## Crystals that contain aluminium: formation energy and minimum direct gap

For 9 crystals that contain aluminium, formation energy and minimum direct gap were calculated with PBEsol using Quantum ESPRESSO. The results are listed below. The mean atomic mass needs no calculation. It is fixed by the formula.

| crystal | formation energy (eV/atom) | minimum direct gap (eV) | mean atomic mass (u) |
|---|---|---|---|
| AlGaAu2S4 (I-4) | -0.4908 | 0.306 | 77.36 |
| AlIn4N5 (R-3m) | -0.0903 | 0.602 | 55.63 |
| Al2GaIn3N6 (P31m) | -0.5247 | 0.743 | 46.02 |
| AlGa2P3 (C2) | -0.4618 | 1.513 | 43.23 |
| Al5As2P3 (C2) | -0.5195 | 1.762 | 37.77 |
| Al4GaAsP4 (Cm) | -0.5135 | 1.731 | 37.65 |
| CdAl2O4 (Cmcm) | -2.4234 | 2.865 | 32.91 |
| AlGaO3 (I4/mcm) | -2.0847 | 0.578 | 28.94 |
| Al3B5N8 (Cm) | -1.0909 | 3.132 | 15.44 |

- Crystals with a higher mean atomic mass mostly have a higher formation energy as well.
- Compare Al2GaIn3N6 and Al4GaAsP4: Al2GaIn3N6 has the higher mean atomic mass (46.02 u, 37.65 u), yet its formation energy of -0.5247 eV/atom is lower than that of Al4GaAsP4, -0.5135 eV/atom.
- Formation energy is highest for AlIn4N5 (-0.0903 eV/atom) and lowest for CdAl2O4 (-2.4234 eV/atom).